For 12 films that contain oxygen, the band gap and mean nearest-neighbour distance were obtained from PBEsol calculations in the unnamed plane-wave code and are collected in the following table.

| crystal | crystal structure | film | band gap (eV) | mean nearest-neighbour distance (Å) |
|---|---|---|---|---|
| SrHfO3(001) | Pnma | 11.5 Å | 3.8 | 2.1038 |
| ZrO2(100) | Pca2_1 | 5.3 Å | 3.8 | 2.0040 |
| Na2Be2O3(001) | P2_1/c | 9.8 Å | 3.1 | 1.7793 |
| Gd2O3(11-20) | – | 7 Å, Gd at the surface | 2.3 | 2.1865 |
| Sr3Al2O6(101) | I4/mmm | 11.0 Å | 2.3 | 2.0169 |
| CaSnO3(10-11) | R-3 | 18.2 Å | 2.2 | 2.0827 |
| SnO2(0001) | P3_121 | 10.4 Å | 1.8 | 1.9430 |
| NbNiO4(001) | P2/c | 7.5 Å | 0.3 | 1.8497 |
| MgZn4O5(100) | C2/m | 17.4 Å | 0.0 | 2.0322 |
| AuO(110) | P2_1/c | 10.9 Å | 0.0 | 2.0011 |
| Sr2NbRuO6(100) | I4/m | 5.6 Å | 0.0 | 1.9909 |
| Eu3Y2O5(110) | – | 9 Å, Y at the surface | 0.0 | 2.3470 |

The mean nearest-neighbour distance ranges from 1.7793 Å for Na2Be2O3(001) to 2.3470 Å for Eu3Y2O5(110). No consistent trend linking the mean nearest-neighbour distance to the band gap can be identified from the values listed.